For 17 films with (010) faces that contain tin, we report the work function, mean nearest-neighbour distance and surface energy as obtained from calculations with PBEsol, run in VASP 6.6.1.

\begin{tabular}{lrrrrr}
\hline
crystal & crystal structure & film & work function (eV) & mean nearest-neighbour distance (Å) & surface energy (J/m²) \\
\hline
Hf2SiSn(010) & P2\_1/m & 3.9 Å & 4.33 & 2.714 & 1.665 \\
NiCu2Sn(010) & P2\_1/m & 8.6 Å & 4.68 & 2.551 & 1.238 \\
Sn2Sb2Te4Se(010) & Cm & 9.1 Å & 4.51 & 2.861 & 0.259 \\
GeSnSb2Te5(010) & Cm & 9.1 Å & 4.50 & 2.862 & 0.275 \\
SnPb2TeSe2(010) & Immm & 6.5 Å & 3.69 & 2.994 & 0.547 \\
CaSn(010) & Cmcm & 11.5 Å & 2.57 & 3.084 & 0.456 \\
Ru2SnSeS2(010) & Pc & 12.0 Å & 4.39 & 2.339 & 1.137 \\
CuAuSn8(010) & C222 & 11.6 Å & 4.08 & 2.736 & 0.434 \\
InAg2Sn(010) & P2\_1/m & 4.9 Å & 4.31 & 2.863 & 0.622 \\
Na6ZnSn2(010) & C2/m & 10.9 Å & 3.23 & 2.916 & 0.396 \\
Si2GeSn(010) & Cm & 7.7 Å & 4.46 & 2.504 & 0.777 \\
In5Sn(010) & C2/m & 5.1 Å & 3.98 & 3.016 & 0.495 \\
InPtSn(010) & Pmmn & 9.1 Å & 4.55 & 2.715 & 0.916 \\
Ag3SnP7(010) & P2\_1/m & 5.5 Å & 5.31 & 2.280 & 0.791 \\
CuAg2Sn(010) & P2\_1/m & 6.8 Å & 4.51 & 2.732 & 0.882 \\
InSn(010) & C2/m & 9.9 Å & 3.99 & 3.139 & 0.474 \\
Sn2Sb2Te5(010) & Cm & 9.3 Å & 4.51 & 2.939 & 0.280 \\
\hline
\end{tabular}

Looking at the mean nearest-neighbour distance and the work function side by side, one tends to fall as the other rises: a larger mean nearest-neighbour distance mostly comes with a smaller work function. One departure from this trend is Sn2Sb2Te5(010): its mean nearest-neighbour distance of 2.939 Å is larger than that of Hf2SiSn(010) (2.714 Å), yet its work function, 4.51 eV, is larger than the 4.33 eV of Hf2SiSn(010).